### Data set: surface energy, band gap, mean nearest-neighbour distance and electron affinity of films that contain barium

The table below covers 7 films that contain barium and gives the surface energy, band gap, mean nearest-neighbour distance and electron affinity of each. r2SCAN+D3(BJ) calculations in the unnamed plane-wave code supply every value.

```
crystal	crystal structure	film	surface energy (J/m²)	band gap (eV)	mean nearest-neighbour distance (Å)	electron affinity (eV)
BaAgBi(11-20)	P6_3/mmc	9.8 Å	0.798	0.558	3.013	3.031
BaCdPF(100)	P4/nmm	8.7 Å	0.872	1.433	2.563	2.272
Ba2HfSe4(100)	I4/mmm	12.8 Å	0.561	0.998	2.771	3.567
BaBiClO2(100)	Cmcm	8.7 Å	1.093	2.134	2.421	2.683
BaTiS4(001)	C2/c	11.1 Å	0.398	1.518	2.314	3.902
BaSe2(010)	C2/c	12.0 Å	0.719	0.944	2.686	3.201
Ba3MoO6(010)	C2/m	6.0 Å	0.717	2.923	2.109	1.408
```

The mean nearest-neighbour distance and the band gap tend to move in opposite directions: a larger mean nearest-neighbour distance usually comes with a smaller band gap. Ba2HfSe4(100) and BaSe2(010) run against this tendency: Ba2HfSe4(100) has the larger mean nearest-neighbour distance (2.771 Å against 2.686 Å), yet its band gap is larger (0.998 eV against 0.944 eV). The table's largest band gap belongs to Ba3MoO6(010) (2.923 eV), its smallest to BaAgBi(11-20) (0.558 eV).